Calculations with GPAW at the GLLB-SC level yielded the minimum direct gaps reported below for 7 crystals of space group C222_1. Prior to these calculations, all structures were relaxed with PBEsol. The mean atomic mass requires no calculation, as it is fixed by the chemical formula.

| crystal | mean atomic mass (u) | minimum direct gap (eV) |
|---|---|---|
| Y3TaO7 | 50.88 | 6.14 |
| GeO2 | 34.88 | 6.44 |
| Si3GeC2 | 30.15 | 0.84 |
| SiGeO4 | 27.45 | 7.71 |
| Li2BeSiO4 | 14.37 | 9.54 |
| SiO2 | 20.03 | 9.97 |
| GaPO4 | 27.45 | 8.00 |

Across the table, the minimum direct gap generally runs opposite to the mean atomic mass: where the mean atomic mass is higher, the minimum direct gap is usually smaller. This trend does not hold for every pair, however. Of Y3TaO7 and Si3GeC2, Y3TaO7 has the higher mean atomic mass (50.88 u against 30.15 u), yet its minimum direct gap (6.14 eV) is larger than that of Si3GeC2 (0.84 eV). Among the crystals in the table, SiO2 has the largest minimum direct gap (9.97 eV), whereas Si3GeC2 has the smallest (0.84 eV).